# On the band gap and maximum atomic spin moment of crystals that contain rubidium

For 6 crystals that contain rubidium, the table gives the band gap and maximum atomic spin moment as calculated with LDA in CP2K. The crystal structures had been relaxed beforehand with PBE.

| crystal | structure | band gap (eV) | max. spin moment of an atom (μB) |
|---|---|---|---|
| RbAlCuN2 | P-4m2 | 0.00 | 0.320 |
| CsRbFe4As4 | Cmmm | 0.00 | 1.008 |
| Rb2CrAgF6 | Fm-3m | 1.26 | 2.989 |
| Rb2MnSe2 | Ibam | 0.95 | 4.624 |
| RbKMnF4 | I4mm | 1.31 | 4.873 |
| RbMnF3 | cubic perovskite | 1.37 | 4.894 |

No crystal here exceeds RbMnF3 in maximum atomic spin moment, and none falls below RbAlCuN2. In most cases, where the maximum atomic spin moment is larger, the band gap is larger too. Compare Rb2MnSe2 and Rb2CrAgF6: the first has the larger maximum atomic spin moment, 4.624 μB against 2.989 μB, but its band gap is smaller, 0.95 eV against 1.26 eV. The mean maximum atomic spin moment is 4.797 μB for the 3 crystals that contain manganese and 1.439 μB for the others. Band gaps calculated with LDA are usually smaller than measured ones.